### Effective electron mass and minimum direct gap across crystals that contain zinc

We report effective electron mass and minimum direct gap of 14 crystals that contain zinc, all computed with WC using GPAW 26.7.0.

```
crystal            electron mass (mₑ)  minimum direct gap (eV)
ZnO (zinc blende)               0.115                     0.60
Zn3CdSe2S2 (P3m1)               0.107                     0.70
ZnSnP2 (I-42d)                  0.066                     0.78
MgZnCdSe3 (P3m1)                0.098                     0.95
MgZnCdTe3 (P3m1)                0.093                     0.95
Zn3CdSe3S (R3m)                 0.096                     1.07
ZnSiP2 (I-42d)                  0.341                     1.17
ZnGeP2 (I-42d)                  0.357                     1.25
CdZnS2 (P6_3mc)                 0.139                     1.25
MgZnCdS3 (P3m1)                 0.168                     1.60
Zn3SeS2 (I-4m2)                 0.139                     1.68
ZnAl2S4 (spinel)                0.416                     2.39
ZnCd2F6 (P-3m1)                 0.376                     3.38
NaZn2TlF6 (Pmm2)                0.623                     4.24
```

Effective electron mass and minimum direct gap tend to increase together across the table. The trend does not hold for ZnO and MgZnCdTe3: with a larger effective electron mass (0.115 mₑ against 0.093 mₑ), ZnO has a smaller minimum direct gap (0.60 eV against 0.95 eV). Crystals that contain selenium (4 in total) average 0.110 mₑ in effective electron mass, the others 0.269 mₑ.

Some of these crystals exist only on paper, and calculations of this kind do not show whether all can be made.